Calculations with PBEsol in SIESTA gave density of states near the Fermi level and work function for 6 films that contain silicon, as tabulated below. All structures had been relaxed with r2SCAN before these calculations.

```
crystal          crystal structure    film  DOS within 0.2 eV of the Fermi level (states/eV per atom)  work function (eV)
Si3C(11-20)                   P3m1  10.1 Å                                                        0.1                4.52
BaPtSi3(100)                  I4mm  11.0 Å                                                        0.4                3.28
TiNiSi4(101)                P4/mmm  12.6 Å                                                        0.5                4.85
TiNbSi2Ge2(100)                 C2   4.3 Å                                                        0.5                4.24
Co2NiSi6(11-20)              P-3m1   7.5 Å                                                        0.5                4.92
LaSi(001)                     Pnma   9.0 Å                                                        0.9                2.54
```

No clear link between density of states near the Fermi level and work function appears in these data. Density of states near the Fermi level is highest for LaSi(001) (0.9 states/eV per atom) and lowest for Si3C(11-20) (0.1 states/eV per atom).